# Computed values of effective electron mass and mean nearest-neighbour distance for single layers

The effective electron mass and mean nearest-neighbour distance of 8 single layers were obtained from PBE calculations run in GPAW, and the results are tabulated here.

```
crystal	electron mass (mₑ)	mean nearest-neighbour distance (Å)
Mo2TeS3	0.6	2.462
W2TeS3	0.5	2.468
Mo4Te4Se3S	0.7	2.566
Sb4Te3S3	0.1	2.730
Bi5SbS9	0.2	2.747
Bi3AsSe6	0.1	2.788
Bi2S3	0.2	2.797
GeSnSb4Te8	0.1	3.021
```

Where the mean nearest-neighbour distance was larger, the effective electron mass was usually smaller. One counterexample was Bi2S3, whose mean nearest-neighbour distance of 2.797 Å was larger than that of Sb4Te3S3, at 2.730 Å. Its effective electron mass, 0.2 mₑ, was nevertheless larger than the 0.1 mₑ found for Sb4Te3S3.